## Volume per atom and formation energy across crystals that contain rhodium

Each row is one of 12 crystals that contain rhodium. The columns give volume per atom and formation energy. Every value was calculated with r2SCAN, using the unnamed code.

| crystal | structure | volume per atom (Å³) | formation energy (eV/atom) |
|---|---|---|---|
| Ta2Cu5Rh | Amm2 | 13.4 | 0.02 |
| Pd7RhMo | Fmm2 | 14.8 | −0.09 |
| PtRhMo6 | Pm-3 | 15.3 | −0.04 |
| Rh2W | Cmcm | 14.3 | −0.22 |
| VRh3 | P6_3/mmc | 13.4 | −0.42 |
| HfRhSb | half-Heusler | 20.5 | −1.06 |
| Rh3Mo | Cu3Au type | 14.0 | −0.20 |
| Al3Rh5 | Cmmm | 13.5 | −0.79 |
| Al6Cu5Rh | Pmmm | 13.0 | −0.38 |
| RhGe | P2_13 | 14.8 | −0.49 |
| TiZnRh2 | Heusler | 13.8 | −0.86 |
| Al10Cu3PtRh | Pm | 16.5 | −0.33 |

No clear trend links the formation energy to the volume per atom here. For formation energy, Ta2Cu5Rh leads with 0.02 eV/atom. HfRhSb comes last with −1.06 eV/atom.